Calculated band gaps of crystals that contain zinc

Below are the band gaps of 9 crystals that contain zinc. They were calculated, not measured. The method was r2SCAN+D3(BJ), and the program was VASP. The geometries come from a prior relaxation with PBEsol. The mean atomic mass depends only on the formula. It is not an output of the calculations.

| crystal | band gap (eV) | mean atomic mass (u) |
|---|---|---|
| EuZnSn (Immm) | 0.000 | 112 |
| Na4Li2ZnGa2 (Cm) | 0.000 | 35 |
| ZnCd5O6 (P-3m1) | 0.183 | 60 |
| ZnHgSe2 (R3m) | 0.266 | 106 |
| Zn5Te3Se2 (R3m) | 1.123 | 87 |
| ZnGeAsP (I2_12_12_1) | 1.197 | 61 |
| ZnGeAsP (P-4) | 1.228 | 61 |
| Zn5TeSe2S2 (Imm2) | 1.678 | 68 |
| ZnS (zinc blende) | 2.795 | 49 |

In this table, the mean atomic mass does not follow the band gap in any clear way.